Calculations with r2SCAN in the unnamed plane-wave code were carried out for 11 films with (11-20) faces. The resulting work function, density of states near the Fermi level and surface energy are summarized in the table.

```
crystal          crystal structure    film  work function (eV)  DOS within 0.2 eV of the Fermi level (states/eV per atom)  surface energy (J/m²)
Si3C(11-20)                    R3m  10.2 Å               4.860                                                      0.210                    0.9
ZrTa2C3(11-20)               P-3m1   9.6 Å               3.611                                                      0.335                    3.5
MoSiC2(11-20)                 P3m1   9.4 Å               4.540                                                      0.345                    2.0
NiS(11-20)                     R3m  18.8 Å               5.460                                                      0.368                    0.7
W2SiC(11-20)                 P-6m2  10.4 Å               4.518                                                      0.407                    2.7
NbGe2(11-20)                P6_222   8.2 Å               4.245                                                      0.454                    1.7
Ta2N(11-20)                  P-31m   7.9 Å               3.924                                                      0.523                    3.4
NbMoN2(11-20)                 P3m1   4.4 Å               3.735                                                      0.528                    2.7
LaNiSnH2(11-20)           P6_3/mmc   4.4 Å               3.985                                                      0.596                    1.1
Ni4PdPt2(11-20)                R3m   6.6 Å               4.643                                                      0.714                    2.0
ThCd2(11-20)                P6/mmm   7.5 Å               3.999                                                      1.108                    1.1
```

Values of the work function range from 3.611 eV for ZrTa2C3(11-20) to 5.460 eV for NiS(11-20). Crystals with a higher surface energy tend to have a smaller work function.

Counter to the trend, MoSiC2(11-20) shows a work function of 4.540 eV, which is larger than the 3.985 eV found for LaNiSnH2(11-20), even though MoSiC2(11-20) has the higher surface energy (2.0 J/m² against 1.1 J/m²). The 3 crystals that contain nickel have a mean work function of 4.696 eV, compared with 4.179 eV for the remaining crystals.